Computed band gap, density and effective hole mass of crystals that contain tantalum

This table covers 9 crystals that contain tantalum. For each crystal it gives band gap, density and effective hole mass, as calculated with SCAN in VASP.

```json
[
  {"crystal": "TaAu3Te2S2 (Cmm2)", "band gap (eV)": 0.81, "density (g/cm³)": 8.4, "hole mass (mₑ)": 0.31},
  {"crystal": "TaPb2BiO6 (C2/m)", "band gap (eV)": 1.92, "density (g/cm³)": 10.1, "hole mass (mₑ)": 0.47},
  {"crystal": "SrTaNO2 (P4mm)", "band gap (eV)": 1.79, "density (g/cm³)": 7.7, "hole mass (mₑ)": 0.53},
  {"crystal": "Ca2TaBiO6 (C2/m)", "band gap (eV)": 2.60, "density (g/cm³)": 6.8, "hole mass (mₑ)": 0.56},
  {"crystal": "TaSbO5 (Amm2)", "band gap (eV)": 1.88, "density (g/cm³)": 6.7, "hole mass (mₑ)": 1.81},
  {"crystal": "TaNbO5 (Pmn2_1)", "band gap (eV)": 2.70, "density (g/cm³)": 6.1, "hole mass (mₑ)": 2.20},
  {"crystal": "Ta2MoO8 (Cmm2)", "band gap (eV)": 1.58, "density (g/cm³)": 6.4, "hole mass (mₑ)": 2.33},
  {"crystal": "NaLiTaNbO6 (R3)", "band gap (eV)": 3.72, "density (g/cm³)": 5.8, "hole mass (mₑ)": 2.39},
  {"crystal": "NaLiTa2O6 (R3)", "band gap (eV)": 4.09, "density (g/cm³)": 7.2, "hole mass (mₑ)": 2.53}
]
```

The band gap is largest for NaLiTa2O6 (4.09 eV). It is smallest for TaAu3Te2S2 (0.81 eV). The band gap and the effective hole mass tend to rise together in this table. The tendency fails for TaPb2BiO6 and Ta2MoO8. The band gap is 1.92 eV for TaPb2BiO6 and 1.58 eV for Ta2MoO8. The effective hole mass is 0.47 mₑ for TaPb2BiO6 and 2.33 mₑ for Ta2MoO8, so that of TaPb2BiO6 is smaller.